Listed are 8 point defects in crystals that contain mercury with their density of states near the Fermi level and defect formation energy, as calculated with r2SCAN in GPAW.

| crystal | crystal structure | defect | DOS within 0.4 eV of the Fermi level (states/eV per atom) | defect formation energy (eV) |
|---|---|---|---|---|
| HgPd | P4/mmm | Pd-on-Hg antisite, cell of 32 atoms | 0.27 | -0.6 |
| LiHg | CsCl type | Hg vacancy, cell of 31 atoms | 0.30 | 0.1 |
| BaHg | CsCl type | Ba vacancy, cell of 31 atoms | 0.80 | 0.7 |
| MgHg2N2 | P-3m1 | Hg vacancy, cell of 34 atoms | 0.43 | 1.0 |
| Mg5Hg3 | P6_3/mcm | Hg vacancy, cell of 31 atoms | 0.30 | 1.1 |
| KHg2 | Imma | K vacancy, cell of 23 atoms | 0.46 | 1.3 |
| Na2Li4HgPb | P4/mmm | Na-on-Pb antisite, cell of 32 atoms | 0.36 | 1.8 |
| Mg2ZnHgO4 | P4/mmm | Zn-on-Mg antisite, cell of 32 atoms | 0.07 | 2.8 |

Across these crystals, the density of states near the Fermi level gives no clear indication of the defect formation energy. The density of states near the Fermi level ranges from 0.07 states/eV per atom for the Zn-on-Mg antisite in Mg2ZnHgO4 to 0.80 states/eV per atom for the Ba vacancy in BaHg.

Defect energies are for neutral defects, with atoms exchanged with the pure elements.